# Data: volume per atom, formation energy and density of crystals of four elements

Below are volume per atom, formation energy and density for 8 crystals of four elements. The values were computed with PBE, using SIESTA 5.4.2. The column of mean atomic mass follows directly from each formula.

```
crystal,structure,volume per atom (Å³),mean atomic mass (u),formation energy (eV/atom),density (g/cm³)
InCuAu2Bi,P3m1,22.0,156.26,0.0442,11.82
InCu2Au2Sb,I4mm,19.0,126.27,-0.0361,11.05
TiTaNb2Re4,P2_1/m,16.1,144.93,-0.2269,14.93
ZrTi2MoSi4,Pmmm,15.6,49.41,-0.4204,5.26
AlGa2As2P,Imm2,23.1,57.87,-0.4350,4.16
Al4SbAsP2,Amm2,24.0,45.82,-0.4381,3.17
Y2Sc3Al2N7,Imm2,11.7,33.19,-1.7170,4.69
Ba3ZrTi2O9,Cmm2,13.9,49.53,-3.3805,5.90
```

Crystals with a higher mean atomic mass mostly have a higher density as well. The tendency does not hold for AlGa2As2P and ZrTi2MoSi4. Although the mean atomic mass of AlGa2As2P (57.87 u) is higher than that of ZrTi2MoSi4 (49.41 u), its density (4.16 g/cm³) is lower than that of ZrTi2MoSi4 (5.26 g/cm³).

The density of AlGa2As2P is below that of ZrTi2MoSi4 while its mean atomic mass is higher. Density is mean atomic mass divided by volume per atom, and the atoms of AlGa2As2P take up more room (23.1 Å³ against 15.6 Å³). Density: maximum 14.93 g/cm³ (TiTaNb2Re4), minimum 3.17 g/cm³ (Al4SbAsP2). Measured volumes are usually slightly smaller than those from PBE, so the densities here are likely slightly too low.